Results for crystals of three elements: mean nearest-neighbour distance, Poisson's ratio and elastic constant C13

We ran PBEsol calculations in VASP for 12 crystals of three elements, and the table gives their mean nearest-neighbour distance, Poisson's ratio and elastic constant C13.

| crystal | structure | mean nearest-neighbour distance (Å) | Poisson's ratio | C13 (GPa) |
|---|---|---|---|---|
| AlB3P4 | P3m1 | 2.0128 | 0.2150 | 57 |
| Ca3MgO4 | P4/mmm | 2.2334 | 0.2166 | 63 |
| Mg3ZnO4 | P4/mmm | 2.1021 | 0.2295 | 108 |
| HfMoC2 | P4/mmm | 2.2179 | 0.2318 | 118 |
| ZrNiGe2 | P4/nmm | 2.5532 | 0.2566 | 101 |
| HfAl3B8 | P6/mmm | 1.9525 | 0.2580 | 52 |
| SrSbH | R3m | 2.1392 | 0.2840 | 21 |
| AlIn2P3 | P3m1 | 2.4495 | 0.2881 | 41 |
| ZrSiS4 | I4_1/amd | 2.2073 | 0.2957 | 61 |
| CsZnBr3 | P6_3/mmc | 2.8356 | 0.3153 | 5 |
| Cd3Te2Se | P-3m1 | 2.9160 | 0.3213 | 48 |
| ZnCd2Se3 | P3m1 | 2.5377 | 0.3524 | 39 |

- There is a tendency for the elastic constant C13 to be lower in crystals whose Poisson's ratio is higher.
- HfMoC2 and AlB3P4 go against this. The Poisson's ratio is 0.2318 for HfMoC2 and 0.2150 for AlB3P4, while the elastic constant C13 is 118 GPa for HfMoC2 and 57 GPa for AlB3P4, so HfMoC2 has the higher elastic constant C13 despite its higher Poisson's ratio.
- Likewise, Cd3Te2Se has a higher Poisson's ratio than SrSbH (0.3213 and 0.2840), but the elastic constant C13 of Cd3Te2Se is higher, at 48 GPa for Cd3Te2Se against 21 GPa for SrSbH.
- A close match in Poisson's ratio does not mean a close elastic constant C13: ZrNiGe2 (0.2566, 101 GPa) and HfAl3B8 (0.2580, 52 GPa) show this.